The values below are calculated, not measured. They give the mean nearest-neighbour distance and maximum zone-centre phonon frequency without LO shift of 16 crystals of space group Cm, from PBEsol runs in the unnamed code.

```
crystal        mean nearest-neighbour distance (Å)  max. phonon at Γ, no LO shift (cm⁻¹)
HfSiGeN4                                    1.8705                                   943
Ti3VO8                                      1.8361                                   825
Ga3BAs3N                                    2.0314                                   814
Ga3BP3N                                     1.9843                                   776
GaIn3N4                                     2.0488                                   617
Si7Ge                                       2.3548                                   501
Ga2In2AsP3                                  2.4173                                   351
GaIn2As2P                                   2.4568                                   340
MgZn3Se4                                    2.4532                                   310
AlGaInSb3                                   2.6773                                   306
Cu2HgSnTeSeS2                               2.3968                                   293
ZnGaAuSe3                                   2.4377                                   258
Ga2In2Sb3As                                 2.5984                                   229
Ga3Sn                                       2.5472                                   226
TaNbBi2                                     2.8504                                   216
Ge2SnTe2Se                                  2.7871                                   170
```

- The maximum zone-centre phonon frequency without LO shift and the mean nearest-neighbour distance tend to move in opposite ways. A higher maximum zone-centre phonon frequency without LO shift usually comes with a smaller mean nearest-neighbour distance.
- Among the departures from this tendency is GaIn2As2P. Its maximum zone-centre phonon frequency without LO shift of 340 cm⁻¹ exceeds the 293 cm⁻¹ of Cu2HgSnTeSeS2, whereas its mean nearest-neighbour distance (2.4568 Å) is larger than the 2.3968 Å found for Cu2HgSnTeSeS2.
- The same happens with AlGaInSb3 and ZnGaAuSe3. Here AlGaInSb3 has the higher maximum zone-centre phonon frequency without LO shift (306 cm⁻¹, while ZnGaAuSe3 has 258 cm⁻¹). Still, AlGaInSb3 has the larger mean nearest-neighbour distance: 2.6773 Å against 2.4377 Å.